**Worked example: formation energy, transverse speed of sound, shear modulus and band gap of crystals that contain lithium**

In this exercise we look at 16 crystals that contain lithium. For each one, the formation energy, transverse speed of sound, shear modulus and band gap were calculated with PBEsol, using GPAW.

```
crystal              formation energy (eV/atom)  transverse speed of sound (km/s)  shear modulus (GPa)  band gap (eV)
Li6IBrCl4 (Cmmm)                          -1.73                             2.598                   19           5.00
SrLi3 (Fm-3m)                              0.07                             0.982                    1           0.00
Li4Mg4BiAs3 (P-43m)                       -0.64                             2.971                   33           0.59
LiZnPSe4 (I-4)                            -0.48                             1.670                   11           1.56
Li6BiAs (P4/mmm)                          -0.61                             2.596                   28           0.52
Li6BiSb (Pmmn)                            -0.61                             2.407                   25           0.48
LiAuI2 (R3m)                              -0.70                             0.991                    6           0.58
LiAsSe2 (P4/mmm)                          -0.49                             2.605                   35           0.00
LiAlCd2Te4 (I-42m)                        -0.52                             1.635                   13           1.56
Li4Mg4Bi3As (P-43m)                       -0.49                             2.316                   26           0.53
LiAg2Br3 (Cmmm)                           -0.80                             1.458                   12           0.71
Li2MgPb (P6_3/mmc)                        -0.26                             2.154                   21           0.00
KLiMnS2 (I-4m2)                           -0.99                             2.324                   14           0.28
LiAl2Ir (Heusler)                         -0.69                             2.946                   67           0.00
Na2LiY3S6 (C2/m)                          -1.91                             3.107                   32           2.08
Li2MgAg3 (P-3m1)                          -0.20                             1.650                   17           0.00
```

There is a clear tendency here: where the shear modulus is higher, the transverse speed of sound is usually higher too. A departure from this is found for Li4Mg4Bi3As and Li6IBrCl4. Although the shear modulus of Li4Mg4Bi3As is higher (26 GPa versus 19 GPa), its transverse speed of sound is lower (2.316 km/s versus 2.598 km/s). Likewise, compare LiAsSe2 with Na2LiY3S6. Although LiAsSe2 has the higher shear modulus of the two (35 GPa against 32 GPa), its transverse speed of sound is lower (2.605 km/s against 3.107 km/s). Reading down the transverse speed of sound column, Na2LiY3S6 has the highest value at 3.107 km/s, and SrLi3 has the lowest at 0.982 km/s. Band gaps calculated with PBEsol are usually smaller than measured ones.